Overview of distance to the site's neighbours and change in volume per atom for antimony-doped crystals

The table below lists the distance to the site's neighbours and change in volume per atom of 7 antimony-doped crystals, all calculated with rVV10 in the unnamed code.

```json
[
  {"crystal": "Hf2TiTaSe8", "crystal structure": "C2/m", "defect": "Sb-doped, cell of 36 atoms", "mean distance to neighbours (Å)": 2.859, "change in volume (%)": 0.8},
  {"crystal": "NbSnSeS3", "crystal structure": "Cm", "defect": "Sb-doped, cell of 36 atoms", "mean distance to neighbours (Å)": 2.499, "change in volume (%)": 2.9},
  {"crystal": "HfTe2", "crystal structure": "CdI2 type", "defect": "Sb-doped, cell of 27 atoms", "mean distance to neighbours (Å)": 2.900, "change in volume (%)": -0.8},
  {"crystal": "GeBiTe3", "crystal structure": "P-31m", "defect": "Sb-doped, cell of 30 atoms", "mean distance to neighbours (Å)": 3.166, "change in volume (%)": -0.8},
  {"crystal": "NbS2", "crystal structure": "P6_3/mmc", "defect": "Sb-doped, cell of 24 atoms", "mean distance to neighbours (Å)": 2.672, "change in volume (%)": 3.6},
  {"crystal": "Ge2As2Te5", "crystal structure": "P-3m1", "defect": "Sb-doped, cell of 36 atoms", "mean distance to neighbours (Å)": 3.097, "change in volume (%)": 0.9},
  {"crystal": "Bi2Se3", "crystal structure": "R-3m", "defect": "Sb-doped, cell of 35 atoms", "mean distance to neighbours (Å)": 3.066, "change in volume (%)": 0.2}
]
```

If we split the table, the 3 crystals that contain tellurium average −0.2 % in change in volume per atom, and the remaining ones 1.9 %. On the whole, the distance to the site's neighbours and the change in volume per atom move in opposite directions: a larger distance to the site's neighbours tends to come with a smaller change in volume per atom. Sb-doped Ge2As2Te5 and Sb-doped HfTe2 do not follow this. The distance to the site's neighbours of Sb-doped Ge2As2Te5 is larger (3.097 Å versus 2.900 Å), but its change in volume per atom of 0.9 % is larger than the −0.8 % of Sb-doped HfTe2.